For 13 films with (110) faces, the mean nearest-neighbour distance and work function were calculated with GPAW 26.7.0 at the PBE level and are given in the table.

\begin{tabular}{lrrrr}
\hline
crystal & crystal structure & film & mean nearest-neighbour distance (Å) & work function (eV) \\
\hline
LiPb(110) & CsCl type & 17.6 Å & 3.049 & 3.64 \\
AuPt(110) & P4/mmm & 8.0 Å & 2.808 & 5.50 \\
TiSnTe4(110) & Imma & 5.7 Å & 2.719 & 4.87 \\
Ga2BiSb(110) & I-42d & 6.7 Å & 2.711 & 4.37 \\
CaLi2Si(110) & P4/mmm & 5.0 Å & 2.709 & 3.11 \\
Ga2Au(110) & antifluorite & 11.0 Å & 2.680 & 4.42 \\
Mo(110) & bcc & 8.9 Å & 2.660 & 4.59 \\
Al3Co(110) & P4/mmm & 3.9 Å & 2.535 & 4.45 \\
AlInCu(110) & – & 8 Å, In at the surface & 2.517 & 4.20 \\
AlCuSn(110) & – & 8 Å, Sn at the surface & 2.510 & 4.20 \\
MnNiSb(110) & half-Heusler & 6.3 Å & 2.504 & 4.45 \\
TiSi(110) & rock salt & 3.6 Å & 2.463 & 4.56 \\
TiN(110) & rock salt & 4.5 Å & 2.063 & 3.21 \\
\hline
\end{tabular}

LiPb(110) has the largest mean nearest-neighbour distance (3.049 Å) and TiN(110) the smallest (2.063 Å). The values show no clear connection between work function and mean nearest-neighbour distance.